What follows are calculated defect formation energy, maximum shift of a host atom and maximum atomic spin moment for 6 oxygen interstitials. I did the calculations in the unnamed code at the r2SCAN level.

```
crystal,crystal structure,defect,defect formation energy (eV),max. shift of a host atom (Å),max. spin moment of an atom (μB)
NbV3O8,Cmmm,"O interstitial, cell of 25 atoms",0.90,0.453,1.3
FeBO3,R-3c,"O interstitial, cell of 41 atoms",3.04,0.729,3.9
MnNiO3,R-3,"O interstitial, cell of 41 atoms",3.04,0.682,2.4
Ti2NbVO8,Cmm2,"O interstitial, cell of 25 atoms",0.65,0.438,0.7
Ba3FeBi2O9,P-3m1,"O interstitial, cell of 31 atoms",1.26,0.800,3.8
Ba2CoO4,Pnma,"O interstitial, cell of 29 atoms",0.68,0.679,2.9
```

I see a general trend: a larger maximum atomic spin moment usually comes with a larger maximum shift of a host atom. The O interstitial in FeBO3 and the O interstitial in Ba3FeBi2O9 don't fit the trend. Although the O interstitial in FeBO3 has the larger maximum atomic spin moment (3.9 μB versus 3.8 μB), its maximum shift of a host atom is smaller: 0.729 Å against 0.800 Å. The O interstitial in Ba3FeBi2O9 comes out on top in maximum shift of a host atom at 0.800 Å, while the O interstitial in Ti2NbVO8 sits at the bottom with 0.438 Å. I treated the defects as neutral and took the pure elements as the source and sink of exchanged atoms.